The calculations used LDA as implemented in VASP. They were carried out for 16 crystals of three elements. The table gives the resulting mean nearest-neighbour distance and density of states near the Fermi level. Unlike the other columns, the mean atomic mass is fixed by the formula.

```
crystal      structure  mean nearest-neighbour distance (Å)  DOS within 0.2 eV of the Fermi level (states/eV per atom)  mean atomic mass (u)
LaTi3Si4            Pm                                 2.52                                                      0.553                 49.36
GaInTe2           R-3m                                 2.94                                                      0.405                109.94
Zn3CS             Pmmm                                 2.09                                                      0.072                 48.04
VCoS4             Cmmm                                 2.20                                                      0.637                 39.69
Hf2CN             Pnnm                                 2.25                                                      0.326                 95.75
BeGeAs2            R3m                                 2.28                                                      0.060                 57.87
CdSiN2            R-3m                                 1.79                                                      0.198                 42.13
AuPdSn4         P4/mmm                                 2.80                                                      0.386                129.71
NdAlGe          I4_1md                                 2.67                                                      4.061                 81.28
GaNiAs    half-Heusler                                 2.43                                                      0.319                 67.78
NiIr2Si6          Immm                                 2.36                                                      0.251                 67.96
Al2CoIr        Heusler                                 2.51                                                      0.426                 76.28
WMoSi4            Cmmm                                 2.58                                                      0.082                 65.36
Nb4AlN5           R-3m                                 2.13                                                      0.387                 46.86
Ti4ZnPt           C2/m                                 2.67                                                      0.877                 75.32
Tl2CO             P3m1                                 2.24                                                      0.208                109.19
```

Crystals with a larger mean nearest-neighbour distance mostly have a higher mean atomic mass as well. Compare WMoSi4 with Tl2CO. WMoSi4 has the larger mean nearest-neighbour distance of the two, 2.58 Å against 2.24 Å. Its mean atomic mass is still lower, 65.36 u against 109.19 u. This pair is an exception. Hf2CN and BeGeAs2 are close in mean nearest-neighbour distance, with 2.25 Å and 2.28 Å. They are far apart in mean atomic mass, with 95.75 u and 57.87 u.